Poisson's ratio and lattice parameter c of 12 crystals with the hcp structure, from PBEsol calculations in VASP 6.6.1.

| crystal | Poisson's ratio | c (Å) |
|---|---|---|
| Au | 0.418 | 4.8115 |
| Tl | 0.418 | 5.4216 |
| Ag | 0.362 | 4.6953 |
| Al | 0.361 | 4.7214 |
| Cu | 0.343 | 4.1187 |
| Ni | 0.327 | 4.0195 |
| Ir | 0.318 | 4.4075 |
| La | 0.292 | 5.9497 |
| Mg | 0.274 | 5.1713 |
| Sc | 0.251 | 5.0838 |
| Os | 0.239 | 4.3112 |
| Y | 0.239 | 5.5888 |

Between Poisson's ratio and lattice parameter c there is no clear trend in these data.